## Table: formation energy and band gap of crystals of four elements

The table lists formation energy and band gap for 14 crystals of four elements, calculated with r2SCAN in VASP 6.6.1. The atomic mass column is taken from the formula and was not calculated.

\begin{tabular}{lrrrr}
\hline
crystal & structure & mean atomic mass (u) & formation energy (eV/atom) & band gap (eV) \\
\hline
Sr2HfSnO6 & P4/mbm & 56.8 & -3.13 & 3.7 \\
Ca2ZnMoO6 & I4/m & 33.7 & -2.59 & 2.5 \\
ZnCdSi2As4 & I-4 & 66.7 & -0.23 & 1.3 \\
Ca2AlBiO6 & Fm-3m & 41.2 & -2.42 & 1.3 \\
HfCoCu2Se4 & I-42m & 85.0 & -0.62 & 0.4 \\
CuAg6Pd5Sn4 & Fmm2 & 107.4 & -0.18 & 0.0 \\
CuGe4Te2Se3 & I4mm & 84.6 & -0.04 & 0.0 \\
Nb3Mo3C2N4 & P-3m1 & 53.9 & -0.51 & 0.0 \\
Co6PtRh4Ir & P1 & 96.0 & -0.02 & 0.0 \\
Cu2H3BrO3 & R-3m & 28.7 & -0.82 & 0.0 \\
Zr4HfC2N3 & I4/mmm & 60.9 & -1.67 & 0.0 \\
Hf2Ti2NbN5 & Imm2 & 61.6 & -1.81 & 0.0 \\
Ni4CuSn2Sb & I4/mmm & 82.2 & 0.27 & 0.0 \\
Nb2MoCN2 & P3m1 & 53.6 & -0.72 & 0.0 \\
\hline
\end{tabular}

- The formation energy is highest for Ni4CuSn2Sb and lowest for Sr2HfSnO6, at 0.27 eV/atom and -3.13 eV/atom.
- As a rule, though not without exceptions, a crystal with a higher mean atomic mass also has a higher formation energy.
- Sr2HfSnO6 and Cu2H3BrO3 run against this: Sr2HfSnO6 has the higher mean atomic mass (56.8 u against 28.7 u), yet its formation energy is lower, -3.13 eV/atom against -0.82 eV/atom.